Computed lattice parameter a, longitudinal speed of sound and band gap across crystals with the half-Heusler structure

Calculations with LDA in GPAW gave the lattice parameter a, longitudinal speed of sound and band gap shown here. The set covers 16 crystals with the half-Heusler structure.

```
crystal,a (Å),longitudinal speed of sound (km/s),band gap (eV)
LuZnSn,6.333,3.575,0.00
ScRhSe,5.963,5.184,0.00
TiIrSb,6.055,5.041,0.80
YPtSb,6.471,4.385,0.50
TiPdGe,5.832,5.621,0.74
ScPdSb,6.229,5.062,0.32
MgZnSn,6.270,4.174,0.00
HfPtSi,6.002,4.768,1.34
MgAgSn,6.362,4.072,0.00
TiRhAs,5.788,5.852,0.79
HfPdGe,6.014,4.739,0.65
LuPdSb,6.367,4.216,0.20
HfAlAu,6.173,4.521,0.66
ZrAlAu,6.206,4.982,0.46
TiRhSb,6.022,5.478,0.74
YZnPb,6.547,3.252,0.00
```

Top of the range in longitudinal speed of sound: TiRhAs, 5.852 km/s. Bottom: YZnPb, 3.252 km/s. In most cases, where the lattice parameter a is larger, the longitudinal speed of sound is lower.

The trend fails for ScPdSb against HfPdGe. Lattice parameter a: 6.229 Å and 6.014 Å. Longitudinal speed of sound: 5.062 km/s and 4.739 km/s. The longitudinal speed of sound of ScPdSb is higher despite the larger lattice parameter a. Split the table by whether the crystals contain zinc. The 3 that do have a mean longitudinal speed of sound of 3.667 km/s. The others have 4.917 km/s.